# The distance to the site's neighbours and change in volume per atom of point defects in crystals that contain rhodium, as calculated

The table lists distance to the site's neighbours and change in volume per atom for 9 point defects in crystals that contain rhodium. I calculated every value with PBEsol, running the unnamed code.

| crystal | crystal structure | defect | mean distance to neighbours (Å) | change in volume (%) |
|---|---|---|---|---|
| RhGe | P2_13 | As-doped, cell of 32 atoms | 2.813 | 0.7 |
| RhMo | R-3m | Ni-doped, −1% biaxial strain in the (0001) plane, cell of 32 atoms | 2.694 | −0.3 |
| Al3Rh2Ru | P4/mmm | Pb-doped, cell of 24 atoms | 2.666 | 3.3 |
| CrRh3 | Cu3Au type | 4.17% Pt | 2.664 | 0.4 |
| AlRh | CsCl type | 6.25% Pt | 2.610 | 0.6 |
| VRh | P4/mmm | Mn-doped, cell of 32 atoms | 2.593 | −0.5 |
| Al5Rh2 | P6_3/mmc | Ir-doped, cell of 28 atoms | 2.526 | 0.4 |
| RhP2 | P2_1/c | Ni-doped, cell of 36 atoms | 2.295 | −0.6 |
| Rh2WO6 | P4_2/mnm | V-doped, cell of 36 atoms | 1.905 | −1.3 |

In terms of distance to the site's neighbours, the range runs from 1.905 Å for V-doped Rh2WO6 up to 2.813 Å for As-doped RhGe. Crystals with a larger distance to the site's neighbours mostly have a larger change in volume per atom as well, though not in every case.

Ni-doped RhMo and AlRh with 6.25% Pt go the other way. The distance to the site's neighbours is 2.694 Å for Ni-doped RhMo and 2.610 Å for AlRh with 6.25% Pt, so larger for Ni-doped RhMo, but the change in volume per atom of Ni-doped RhMo is smaller, −0.3 % against 0.6 %. Ni-doped RhMo and Pb-doped Al3Rh2Ru have nearly the same distance to the site's neighbours (2.694 Å and 2.666 Å), but clearly different values of the change in volume per atom: −0.3 % against 3.3 %.